All entries are calculated values: the Fermi velocity, elastic constant C44, mean nearest-neighbour distance and Poisson's ratio of 7 crystals of two elements, computed with r2SCAN using VASP.

```
crystal	mean Fermi velocity (×10⁵ m/s)	C44 (GPa)	mean nearest-neighbour distance (Å)	Poisson's ratio
VCr (CsCl type)	4.6	14	2.506	0.426
Al2Cu (I4/mmm)	11.8	16	2.611	0.388
CuO (wurtzite)	2.3	17	1.906	0.435
Al2Au (antifluorite)	11.2	58	2.600	0.330
Ni3Sb (Cu3Au type)	2.8	72	2.612	0.341
TiCu (CsCl type)	4.0	74	2.655	0.345
V2Sn (I4/mmm)	3.4	98	2.644	0.292
```

Elastic constant C44 and mean nearest-neighbour distance are positively correlated in this set: crystals whose elastic constant C44 is higher mostly have a larger mean nearest-neighbour distance. This does not apply to every pair. CuO has a higher elastic constant C44 than VCr (17 GPa and 14 GPa) and nevertheless a smaller mean nearest-neighbour distance (1.906 Å and 2.506 Å). The elastic constant C44 ranges from 14 GPa for VCr to 98 GPa for V2Sn.